For 11 crystals of space group I-42m, the table gives the density and lattice parameter a as calculated with CHGNet 0.3.0 in the chgnet package. Unlike the other columns, the mean atomic mass is fixed by the chemical formula.

<table>
<tr><th>crystal</th><th>density (g/cm³)</th><th>mean atomic mass (u)</th><th>a (Å)</th></tr>
<tr><td>CdCu2SnTe4</td><td>5.8</td><td>108.58</td><td>6.249</td></tr>
<tr><td>ZnCu2GeTe4</td><td>5.7</td><td>96.94</td><td>6.061</td></tr>
<tr><td>CdCu2SnSe4</td><td>5.5</td><td>84.26</td><td>5.865</td></tr>
<tr><td>LiHf2BiO6</td><td>8.4</td><td>66.89</td><td>5.653</td></tr>
<tr><td>ZnCu2GeSe4</td><td>5.3</td><td>72.62</td><td>5.651</td></tr>
<tr><td>CdCu2SnS4</td><td>4.6</td><td>60.81</td><td>5.648</td></tr>
<tr><td>SrCaTi2O6</td><td>4.5</td><td>31.94</td><td>5.485</td></tr>
<tr><td>Si7C</td><td>2.5</td><td>26.08</td><td>5.183</td></tr>
<tr><td>Zr3SnO8</td><td>6.1</td><td>43.36</td><td>5.163</td></tr>
<tr><td>Hf3TiO8</td><td>8.9</td><td>59.28</td><td>5.031</td></tr>
<tr><td>Ga4CN2O</td><td>5.7</td><td>41.86</td><td>4.540</td></tr>
</table>

Crystals with a larger lattice parameter a mostly have a higher mean atomic mass as well. SrCaTi2O6 and Hf3TiO8 run against this tendency. SrCaTi2O6 has the larger lattice parameter a, 5.485 Å against 5.031 Å, but its mean atomic mass, 31.94 u, is lower than the 59.28 u of Hf3TiO8.

The same deviation also occurs for Si7C and Ga4CN2O. With 5.183 Å, Si7C has the larger lattice parameter a of the two (Ga4CN2O: 4.540 Å), yet its mean atomic mass of 26.08 u is lower than the 41.86 u of Ga4CN2O. The values CdCu2SnS4 5.648 Å, CdCu2SnSe4 5.865 Å, CdCu2SnTe4 6.249 Å show the lattice parameter a rising at every step down the group.

Calculations of this kind do not show whether all of these crystals can be made. Some of them exist only on paper.